This table holds calculated band gaps for 9 crystals of space group R-3c. The method is LDA, and the program is GPAW 26.7.0. The crystal structures were relaxed beforehand with PBEsol, a different method from the one used here. The column with the mean atomic mass needs no calculation. The formula fixes it.

```
crystal  band gap (eV)  mean atomic mass (u)
ZnCO3              3.5                    25
ZnSiO3             2.5                    28
YAlO3              5.0                    33
ZnGeO3             1.3                    37
AlInO3             2.1                    38
LiOsO3             0.0                    49
In2O3              1.1                    56
AlGaSe3            0.0                    67
Mn2Te3             0.0                    99
```

Crystals with a larger band gap mostly have a lower mean atomic mass. Compare YAlO3 and ZnCO3. The band gap of YAlO3 is larger, 5.0 eV against 3.5 eV, but its mean atomic mass is higher: 33 u against 25 u. Down one group of the periodic table: ZnCO3 3.5 eV, ZnSiO3 2.5 eV, ZnGeO3 1.3 eV. The band gap goes down at each step.